## The elastic constant C33 and Young's modulus of crystals of three elements

The table below lists the calculated elastic constant C33 and Young's modulus of 14 crystals of three elements. All values were obtained with PBEsol in VASP.

```
crystal   structure  C33 (GPa)  Young's modulus (GPa)
Cs3I2Br      P4/mmm       26.9                  20.03
LiBiF6          R-3       48.5                  35.29
InCuO        P4_322       48.9                   9.06
BaTeS2      P-42_1m       69.9                  74.70
Hg2SeS         P3m1       87.9                  40.06
In3SbAs2       P3m1       94.2                  60.95
MgSiAs2        P3m1      112.6                  30.68
BaPbF6         R-3m      112.7                  52.79
FePbO2       P4/mmm      133.3                 143.96
YInN2           R3m      201.6                  95.73
SrHfCu10     P6/mmm      213.1                 123.72
Ti2NbAl3      P-3m1      285.9                 143.05
AlInO3          R3m      324.1                 231.05
Si2SnC3        P3m1      448.7                 323.23
```

The highest elastic constant C33 in the table belongs to Si2SnC3 (448.7 GPa), the lowest to Cs3I2Br (26.9 GPa). There is a general tendency for the Young's modulus to be higher where the elastic constant C33 is higher. The trend fails for MgSiAs2 against BaTeS2: MgSiAs2 leads in elastic constant C33 (112.6 GPa against 69.9 GPa), but its Young's modulus is lower (30.68 GPa against 74.70 GPa). A further departure from the trend concerns SrHfCu10 and FePbO2. Although the elastic constant C33 of SrHfCu10 is higher, at 213.1 GPa compared with 133.3 GPa, its Young's modulus is lower, with 123.72 GPa against 143.96 GPa for FePbO2.